Fluorine-doped crystals: distance to the site's neighbours, change in volume per atom and substitution energy

The table below lists the distance to the site's neighbours, change in volume per atom and substitution energy of 9 fluorine-doped crystals. I calculated all values with SevenNet-l3i5 in SevenNet 0.13.0.

```
crystal    crystal structure                     defect  mean distance to neighbours (Å)  change in volume (%)  substitution energy (eV)
ZrTiPb2O6               P4mm  F-doped, cell of 40 atoms                            2.087                  0.29                    -0.899
ZnCuO2                  P3m1  F-doped, cell of 36 atoms                            2.263                  1.61                    -1.434
TaNbO5                P2_1/m  F-doped, cell of 28 atoms                            2.113                  0.58                    -0.246
ZrHfTi2O8               Pmm2  F-doped, cell of 24 atoms                            2.257                  1.17                    -0.162
HfO2                    Pbca  F-doped, cell of 48 atoms                            2.328                  0.67                     0.263
Mg3Zn2O5                R-3m  F-doped, cell of 40 atoms                            2.270                  1.71                     0.605
LiO                 P6_3/mmc  F-doped, cell of 32 atoms                            1.956                  3.81                    -2.147
TiO                    Pm-3m  F-doped, cell of 24 atoms                            2.165                  0.63                     0.099
Mg2ZnCdO4               P3m1  F-doped, cell of 32 atoms                            2.297                  1.63                    -0.555
```

Among these crystals, knowing the distance to the site's neighbours tells me little about the change in volume per atom. Averaged over the 3 crystals that contain titanium, the change in volume per atom is 0.70 %, against 1.67 % for the rest. No crystal in the table has a change in volume per atom above that of F-doped LiO (3.81 %) or below that of F-doped ZrTiPb2O6 (0.29 %).

The defect energies are for neutral defects, with atoms exchanged with the pure elements.